Using SevenNet with SevenNet-l3i5, we calculated the volumes per atom of 17 crystals that contain zinc, and the results are collected in the table. Unlike the other columns, the mean atomic mass comes directly from the formula, not from calculation.

```
crystal      structure  mean atomic mass (u)  volume per atom (Å³)
Mg3ZnO4           Imma                 25.29                 9.795
Zn6Al3GaO12         Pm                 33.41                11.075
Mn2ZnCdO4       P4/mmm                 43.96                11.818
Zn3Cu2O5          Imm2                 40.32                12.177
MgZn3O4           P3m1                 35.56                12.367
MgZn5O6           P3m1                 37.27                12.383
MgZn7O8             Cm                 38.12                12.392
Zn6WTeN8            Pm                 50.99                12.827
Zn4CdCuO6           Cm                 44.46                13.043
Zn3CdO4             Pm                 46.57                13.475
La2ZnO4         I4/mmm                 58.17                14.113
ZnCu6Bi          P-6m2                 81.95                14.344
ZnAg2SnS4          I-4                 66.01                23.685
ZnCdSeS           Pmm2                 72.21                24.817
Zn3BeTe4         P-43m                 89.44                27.990
Zn5Te4Se         I-4m2                 91.63                28.324
ZnHgPb6Se8        P2/m                133.81                29.640
```

ZnHgPb6Se8 has the largest volume per atom in the table, at 29.640 Å³, and Mg3ZnO4 the smallest, at 9.795 Å³. Mean atomic mass and volume per atom tend to rise together here: where the mean atomic mass is higher, the volume per atom is usually larger too.

For Mn2ZnCdO4 (mean atomic mass 43.96 u, volume per atom 11.818 Å³) and MgZn5O6 (mean atomic mass 37.27 u, volume per atom 12.383 Å³), the tendency fails: the higher mean atomic mass belongs to Mn2ZnCdO4, yet its volume per atom is smaller. Averaged over the 3 crystals that contain selenium, the volume per atom is 27.594 Å³. For the rest, it is 14.392 Å³.